The table lists the lattice parameter b and volume per atom of 7 crystals of space group Ibam that contain gold, calculated with PBE in VASP. The mean atomic mass is not a result of the calculations but follows from the formula.

| crystal | b (Å) | volume per atom (Å³) | mean atomic mass (u) |
|---|---|---|---|
| KAuTe5 | 12.480 | 39.75 | 125 |
| Cs2CdAu4S4 | 11.550 | 29.15 | 118 |
| TiV2Au5 | 11.489 | 16.88 | 142 |
| KAuS5 | 11.030 | 27.80 | 57 |
| K2CdAu4S4 | 10.904 | 26.05 | 101 |
| Na2CdAu4S4 | 10.227 | 23.24 | 98 |
| KAuO5 | 9.833 | 17.66 | 45 |

For KAuTe5, a lattice parameter b of 12.480 Å is obtained, the largest in the table. The smallest, 9.833 Å, is obtained for KAuO5. A higher mean atomic mass mostly goes with a larger lattice parameter b. One departure from this is found for TiV2Au5 compared with KAuTe5. The mean atomic mass is higher for TiV2Au5 (142 u against 125 u), but the lattice parameter b is smaller (11.489 Å against 12.480 Å). It should be kept in mind that some of these crystals are known only from calculations. Whether all of them can be made is not shown here.